The table below lists the formation energy and mean nearest-neighbour distance of 7 crystals of space group I-43d. I calculated all values with SevenNet-l3i5 in SevenNet 0.13.0.

| crystal | formation energy (eV/atom) | mean nearest-neighbour distance (Å) |
|---|---|---|
| Sn3N4 | 0.2893 | 2.0723 |
| Si3N4 | −1.0432 | 1.7557 |
| Ge3N4 | −0.0357 | 1.8640 |
| Hf3N4 | −1.5345 | 2.0607 |
| Zr3P4 | −1.0582 | 2.7212 |
| Zr3As4 | −0.9178 | 2.8266 |
| Ge3P4 | 0.1625 | 2.3694 |

Here the formation energy and the mean nearest-neighbour distance appear to go their own ways. The formation energy increases step by step as one element moves down its group: Si3N4 −1.0432 eV/atom, Ge3N4 −0.0357 eV/atom, Sn3N4 0.2893 eV/atom.